Each of the 12 phosphorus-doped crystals that contain silicon in the table was calculated with PBEsol in VASP, and the table gives the resulting substitution energy, maximum gap near the Fermi level and change in volume per atom.

```
crystal    crystal structure                                                             defect  substitution energy (eV)  max. gap near the Fermi level (eV)  change in volume (%)
Si3GeO8                 Cmmm                                          P-doped, cell of 24 atoms                     8.777                                 0.7                 8.424
SiCO4                 I4_1md                                          P-doped, cell of 24 atoms                     6.592                                 1.5                 3.030
NbSi2BiO8              I-4m2                                          P-doped, cell of 36 atoms                     6.514                                 0.5                 3.712
SiO2                      P1                                          P-doped, cell of 24 atoms                     5.803                                 2.8                 1.073
SiC                   P6_3mc  P-doped, +1% biaxial strain in the (0001) plane, cell of 32 atoms                     1.939                                 1.9                -0.515
Si5PbC6                   Cm                                          P-doped, cell of 24 atoms                     1.852                                 0.4                -0.739
TiSiC2                  P3m1                                          P-doped, cell of 48 atoms                     0.970                                 0.9                 2.345
SiSn3C4                P-43m                                          P-doped, cell of 32 atoms                     0.501                                 1.2                 3.369
Si9Ge                    I-4                                          P-doped, cell of 30 atoms                     0.146                                 0.5                -0.911
Si13Ge3                   Cm                                          P-doped, cell of 32 atoms                     0.140                                 0.2                -0.613
Si                   diamond                                          P-doped, cell of 54 atoms                     0.122                                 0.4                -0.501
Si7Ge                    R3m                                          P-doped, cell of 32 atoms                     0.101                                 0.3                -1.149
```

Crystals with a larger change in volume per atom tend to have a higher substitution energy as well, though not in every case. The tendency does not hold for P-doped SiSn3C4 and P-doped SiO2. Although the change in volume per atom of P-doped SiSn3C4 is larger (3.369 % compared with 1.073 %), its substitution energy of 0.501 eV is lower than the 5.803 eV of P-doped SiO2. Likewise, P-doped Si has the larger change in volume per atom when set against P-doped Si5PbC6, at -0.501 % versus -0.739 %, while its substitution energy, at 0.122 eV, is lower than the 1.852 eV of P-doped Si5PbC6.